The table below lists the maximum gap near the Fermi level and change in volume per atom of 11 point defects in crystals that contain aluminium, all calculated with PBEsol in the unnamed plane-wave code.

| crystal | crystal structure | defect | max. gap near the Fermi level (eV) | change in volume (%) |
|---|---|---|---|---|
| AlIn3N4 | P-43m | Ge-doped, cell of 32 atoms | 0.334 | 0.866 |
| GaAlSb2 | I-42d | As-doped, cell of 32 atoms | 0.600 | -1.438 |
| AlN | zinc blende | Te-doped, cell of 54 atoms | 1.570 | 2.402 |
| ScAl2Ga3As6 | P31m | Mg-doped, cell of 36 atoms | 0.782 | 0.755 |
| AlGa4InP6 | R3 | Si-doped, cell of 24 atoms | 1.157 | -0.615 |
| AlGa2In2P5 | Cm | Mg-doped, cell of 30 atoms | 1.405 | -0.459 |
| GaAlP2 | I-42d | In-doped, cell of 32 atoms | 1.433 | 1.337 |
| LaAlO3 | R-3c | Cd-doped, cell of 40 atoms | 3.712 | -0.469 |
| AlGaInAsP2 | Cm | Ge-doped, cell of 36 atoms | 0.909 | 0.682 |
| YAlO3 | Pnma | Pb-doped, cell of 40 atoms | 2.451 | 6.215 |
| MgAl2O4 | Cmcm | Ga-doped, cell of 70 atoms | 4.866 | 0.447 |

Of the crystals in the table, Pb-doped YAlO3 has the largest change in volume per atom (6.215 %) and As-doped GaAlSb2 the smallest change in volume per atom (-1.438 %). The maximum gap near the Fermi level does not follow the change in volume per atom in any obvious way in this set.